The table lists the formation energy and mean nearest-neighbour distance of 15 crystals that contain aluminium, as calculated with r2SCAN in VASP 6.6.1.

```
crystal         structure  formation energy (eV/atom)  mean nearest-neighbour distance (Å)
AlCoAg       half-Heusler                        0.52                               2.5669
Al5W3                Pmmm                        0.01                               2.6663
Al3Ni                R-3m                       -0.24                               2.5320
Zr3Hf3AlSn            R-3                       -0.26                               2.8312
Al3In5Sb5P3            Pm                       -0.28                               2.5758
MnAlCo2            P4/mmm                       -0.36                               2.4426
TiAl                 P2/m                       -0.37                               2.7130
Al2TeS               Fmmm                       -0.38                               2.5663
AlGa2As3           Cmc2_1                       -0.50                               2.4511
Al12CuIr3            Pmm2                       -0.54                               2.4860
AlWSe2S2             Cmmm                       -0.55                               2.3956
Al4NiCu2Rh           Pmm2                       -0.58                               2.5189
Al6As3PN2            P31m                       -0.71                               2.1221
AlCl3                P321                       -1.53                               2.3358
LiAlO2           I4_1/amd                       -3.00                               1.8934
```

The formation energy is mostly higher where the mean nearest-neighbour distance is larger. This tendency is not followed by TiAl and Al3Ni. Although TiAl has the larger mean nearest-neighbour distance (2.7130 Å against 2.5320 Å), its formation energy is lower (-0.37 eV/atom against -0.24 eV/atom). The formation energy ranges from -3.00 eV/atom for LiAlO2 to 0.52 eV/atom for AlCoAg.